## Table of crystals of space group P3m1 that contain ruthenium with Fermi velocity, lattice parameter a and density of states near the Fermi level

The following table holds Fermi velocity, lattice parameter a and density of states near the Fermi level of 7 crystals of space group P3m1 that contain ruthenium, as computed with LDA in SIESTA 5.4.2.

| crystal | mean Fermi velocity (×10⁵ m/s) | a (Å) | DOS within 0.2 eV of the Fermi level (states/eV per atom) |
|---|---|---|---|
| Co2RhRu | 3.65 | 2.60 | 1.1 |
| NiCuRu | 3.17 | 2.56 | 1.1 |
| TaRuN2 | 5.55 | 3.23 | 0.4 |
| NbRuN2 | 5.12 | 3.24 | 0.4 |
| CoNiRu2 | 3.07 | 2.61 | 1.2 |
| RhRu | 4.83 | 2.67 | 1.0 |
| CuAgRu | 4.09 | 2.66 | 0.9 |

The table shows the lattice parameter a mostly following the Fermi velocity: higher Fermi velocity, larger lattice parameter a. Co2RhRu and CoNiRu2 do not fit the tendency. With the higher Fermi velocity (3.65 ×10⁵ m/s against 3.07 ×10⁵ m/s), Co2RhRu still has the smaller lattice parameter a (2.60 Å against 2.61 Å).